The table lists the lattice parameter c, density and lattice parameter b of 7 crystals of the NiAs type, calculated with PBEsol in VASP.

```
crystal  c (Å)  density (g/cm³)   b (Å)
ZrGe     6.791              6.5  6.5084
MnBi     5.627             10.1  7.3176
VO       5.609              6.5  4.5769
MnSb     5.457              7.8  6.9126
CoTe     5.201              9.3  6.6721
NiSe     5.104              7.8  6.3221
NiSb     5.077              8.9  6.7787
```

The lattice parameter b mostly increases together with the density. The trend does not hold for CoTe and MnSb. Although the density of CoTe is higher (9.3 g/cm³ compared with 7.8 g/cm³), its lattice parameter b is smaller, at 6.6721 Å against 6.9126 Å.